**Crystals that contain lead and their computed minimum optical phonon frequency, formation energy and maximum zone-centre phonon frequency without LO shift**

I calculated the minimum optical phonon frequency, formation energy and maximum zone-centre phonon frequency without LO shift of 8 crystals that contain lead with PBE, using VASP 6.6.1, and put the results in the table below. I didn't compute the mean atomic mass. It is simply worked out from the formula.

| crystal | structure | min. optical phonon at Γ (cm⁻¹) | mean atomic mass (u) | formation energy (eV/atom) | max. phonon at Γ, no LO shift (cm⁻¹) |
|---|---|---|---|---|---|
| HfPbO4 | Cmmm | 91.9 | 74.9 | -2.1746 | 679.89 |
| ScAuPb2 | Heusler | 43.0 | 164.1 | -0.0621 | 122.56 |
| Ga2Pb | cubic Laves | 42.4 | 115.5 | 0.0332 | 177.04 |
| Pb2SbBr | P3m1 | 40.3 | 154.0 | -0.3611 | 115.67 |
| MgPbS2 | R3m | 36.3 | 73.9 | -0.8435 | 313.33 |
| Pb3Bi2 | P-3m1 | 33.6 | 207.9 | 0.0267 | 82.08 |
| CdPbSeS | P3m1 | 26.2 | 107.7 | -0.4866 | 250.06 |
| GePbS4 | Cmmm | -120.3 | 68.0 | 0.1270 | 303.25 |

Of all the entries, HfPbO4 comes out with the highest maximum zone-centre phonon frequency without LO shift (679.89 cm⁻¹), while the lowest maximum zone-centre phonon frequency without LO shift belongs to Pb3Bi2 (82.08 cm⁻¹). I see a tendency for a higher mean atomic mass to come with a lower maximum zone-centre phonon frequency without LO shift, with a few entries that don't follow it. It doesn't hold for every pair. For HfPbO4 I get a mean atomic mass of 74.9 u and a maximum zone-centre phonon frequency without LO shift of 679.89 cm⁻¹, for GePbS4 a mean atomic mass of 68.0 u and a maximum zone-centre phonon frequency without LO shift of 303.25 cm⁻¹, so HfPbO4 has the higher mean atomic mass but its maximum zone-centre phonon frequency without LO shift is higher. I find almost equal mean atomic mass values for HfPbO4 and MgPbS2, 74.9 u and 73.9 u, but a clear gap in the maximum zone-centre phonon frequency without LO shift, 679.89 cm⁻¹ against 313.33 cm⁻¹. Some frequencies in the table are negative. This is the usual way of writing imaginary frequencies, and their presence means the structure is not stable as given.